Lattice parameter a, Young's modulus and formation energy of crystals of the Cu3Au type

The table below lists the lattice parameter a, Young's modulus and formation energy of 16 crystals of the Cu3Au type, all calculated with r2SCAN in VASP.

```
crystal  a (Å)  Young's modulus (GPa)  formation energy (eV/atom)
Mn3Fe    3.455                    390                       0.571
GaRu3    3.806                    142                       0.157
Pd3Ir    3.889                    242                       0.144
MnAg3    4.091                     89                       0.061
SrCa3    5.708                     19                       0.014
La3Mg    5.137                     49                      -0.045
Fe3As    3.706                    178                      -0.070
Ni3Sn    3.689                    225                      -0.152
Mn3Si    3.692                    190                      -0.154
Ni3Ge    3.536                    250                      -0.256
La3In    5.077                     48                      -0.391
TiAl3    3.954                    193                      -0.417
Ni3Si    3.466                    302                      -0.442
YAl3     4.241                    161                      -0.448
La3Pb    5.083                     54                      -0.494
MnPt3    3.911                    254                      -0.525
```

In most rows, the lattice parameter a is smaller when the Young's modulus is higher. This is a tendency rather than a strict rule. A departure from this is found for MnPt3 and Mn3Si. Although the Young's modulus of MnPt3 is higher (254 GPa versus 190 GPa), its lattice parameter a is larger (3.911 Å versus 3.692 Å). The series Ni3Si 302 GPa, Ni3Ge 250 GPa, Ni3Sn 225 GPa changes only one element, moving down a group, and the Young's modulus decreases every time.